## Crystals that contain tellurium: mean nearest-neighbour distance and formation energy

Below are mean nearest-neighbour distance and formation energy of 9 crystals that contain tellurium. None of the values is measured. They were computed in SevenNet with SevenNet-l3i5+D3(BJ). The mean atomic mass column needs no calculation. The formula alone fixes it.

```
crystal         structure  mean nearest-neighbour distance (Å)  formation energy (eV/atom)  mean atomic mass (u)
ReTeS               F-43m                               2.4940                     −0.4621                115.29
WTeS                P-3m1                               2.5252                     −0.4641                114.50
Zn3PbTe4             P3m1                               2.6963                     −0.3155                114.22
In4Te5S                Cm                               2.6948                     −0.3148                112.93
Sb2Te2S               R3m                               2.9056                     −0.1861                106.16
MgZn2Hg2Te3S2          Pm                               2.5863                     −0.4256                100.32
GaAgTeSe       I2_12_12_1                               2.5483                     −0.2997                 96.04
Ga2TeSe             P-6m2                               2.5151                     −0.4134                 86.50
Mg2Zn6TeSeS6           Cm                               2.3827                     −0.8750                 52.49
```

Sb2Te2S has the highest formation energy in the table: −0.1861 eV/atom. Mg2Zn6TeSeS6 has the lowest: −0.8750 eV/atom. The mean nearest-neighbour distance and the formation energy tend to rise together. Crystals with a larger mean nearest-neighbour distance mostly have a higher formation energy. Not every pair fits. For Zn3PbTe4, the mean nearest-neighbour distance is 2.6963 Å, larger than the 2.5483 Å of GaAgTeSe. Its formation energy of −0.3155 eV/atom is lower than the −0.2997 eV/atom of GaAgTeSe. Of the crystals listed, 3 contain zinc. On average, their formation energy is −0.5387 eV/atom. For the others it is −0.3567 eV/atom.